Volume per atom, formation energy and density of crystals that contain oxygen

This table contains 9 crystals that contain oxygen. Their volume per atom, formation energy and density were computed with r2SCAN+D3(BJ)-ATM in the unnamed plane-wave code. No calculation is involved in the mean atomic mass, which is given by the formula of each crystal.

```
crystal,structure,volume per atom (Å³),formation energy (eV/atom),density (g/cm³),mean atomic mass (u)
CeO2,fluorite,13.324,-3.742,7.2,57.4
CeSnO4,P4/mmm,12.170,-2.564,7.3,53.8
CeSnO4,P4/nmm,12.111,-2.611,7.4,53.8
La2ScInO6,P2_1/c,13.614,-3.357,6.5,53.4
Ba2NbGaO6,P4/mmm,13.192,-2.945,6.7,53.3
Ba2ZrTiO6,Fm-3m,13.650,-3.549,6.2,51.0
SnO2,fluorite,10.783,-1.644,7.7,50.2
SiO2,P3_221,12.388,-3.039,2.7,20.0
H3C4S2NO,P-1,12.344,-0.205,1.8,13.2
```

A general tendency is observed for the formation energy to fall as the volume per atom rises. The tendency is not followed by H3C4S2NO and CeSnO4 (P4/nmm). Although the volume per atom of H3C4S2NO is larger (12.344 Å³ against 12.111 Å³), its formation energy is higher than that of CeSnO4 (P4/nmm) (-0.205 eV/atom against -2.611 eV/atom). For the 3 crystals that contain tin, the mean volume per atom amounts to 11.688 Å³. For all others it is 13.085 Å³. The largest volume per atom in the table is found for Ba2ZrTiO6 (13.650 Å³), the smallest for SnO2 (10.783 Å³).